**Surface energy, ionisation energy and band gap of films that contain rubidium**

For 12 films that contain rubidium, the surface energy, ionisation energy and band gap were obtained from PBEsol calculations carried out in the unnamed plane-wave code, and the results are compiled below.

| crystal | crystal structure | film | surface energy (J/m²) | ionisation energy (eV) | band gap (eV) |
|---|---|---|---|---|---|
| RbSbF6(11-20) | R-3 | 3.9 Å | 0.077 | 9.50 | 5.60 |
| Rb2SiI5Br(100) | I4mm | 15.8 Å | 0.084 | 5.63 | 0.32 |
| Cs3Rb3IBr2Cl3(100) | Cmm2 | 8.7 Å | 0.150 | 5.06 | 3.69 |
| RbBrO3(11-20) | R3m | 9.2 Å | 0.176 | 6.67 | 4.17 |
| Cs3RbI2Br2(10-10) | R-3m | 7.4 Å | 0.186 | 4.71 | 2.96 |
| RbTlTe(010) | Pnma | 7.7 Å | 0.211 | 3.87 | 1.07 |
| RbPb2AsBr2(11-20) | P-6m2 | 4.3 Å | 0.233 | 4.38 | 1.35 |
| Cs5RbCl6(10-10) | P-3m1 | 12.6 Å | 0.282 | 5.37 | 3.29 |
| CsRbO2(100) | Imm2 | 10.5 Å | 0.394 | 2.00 | 0.96 |
| RbCd4As3(11-20) | R-3m | 4.5 Å | 0.407 | 4.08 | 1.04 |
| RbGaSbH(11-20) | P3m1 | 10.9 Å | 0.409 | 4.11 | 1.44 |
| RbSrCO3F(11-20) | P-6m2 | 13.2 Å | 0.453 | 5.37 | 3.75 |

Crystals with a higher ionisation energy tend to show a larger band gap as well. An exception is provided by Rb2SiI5Br(100) and RbGaSbH(11-20): Rb2SiI5Br(100) has the higher ionisation energy (5.63 eV against 4.11 eV), yet its band gap is smaller (0.32 eV against 1.44 eV). Among the crystals listed, RbSbF6(11-20) exhibits the largest band gap, at 5.60 eV, while Rb2SiI5Br(100) exhibits the smallest, at 0.32 eV.